### Computed degree of spin polarisation near the Fermi level, maximum atomic spin moment and density of states near the Fermi level of crystals of space group P-6m2

The table lists the degree of spin polarisation near the Fermi level, maximum atomic spin moment and density of states near the Fermi level of 9 crystals of space group P-6m2, which we calculate with LDA in FLEUR. We take the crystal structures as relaxed with PBEsol and do not relax them again. Unlike the other columns, the mean atomic mass results from the formula alone.

| crystal | degree of spin polarisation (%) | mean atomic mass (u) | max. spin moment of an atom (μB) | DOS within 0.2 eV of the Fermi level (states/eV per atom) |
|---|---|---|---|---|
| Co3Au3Sn2 | 43 | 125.64 | 0.8 | 1.15 |
| CoCu6Pt | 58 | 79.41 | 1.3 | 0.85 |
| Fe2TeSe | 10 | 79.57 | 1.4 | 1.00 |
| Co3Rh | 1 | 69.93 | 1.6 | 1.35 |
| Mn2CoNiGe2 | 17 | 62.13 | 2.3 | 0.85 |
| Mn2CoRuGe2 | 1 | 69.19 | 2.3 | 0.74 |
| Mn2ZnCoGe2 | 2 | 63.24 | 2.3 | 0.65 |
| Mn2CoIrGe2 | 5 | 84.38 | 2.4 | 0.76 |
| Mn2CoRhGe2 | 8 | 69.50 | 2.5 | 0.75 |

In most cases a larger maximum atomic spin moment comes with a lower density of states near the Fermi level. A comparison of Co3Rh and CoCu6Pt runs against this tendency. Co3Rh has the larger maximum atomic spin moment of the two (1.6 μB against 1.3 μB), while its density of states near the Fermi level (1.35 states/eV per atom) is higher than that of CoCu6Pt (0.85 states/eV per atom). For the 5 crystals that contain germanium, the mean maximum atomic spin moment is 2.4 μB, compared with 1.3 μB for the rest. These calculations do not show whether all of these crystals can be made, and some of them exist only on paper.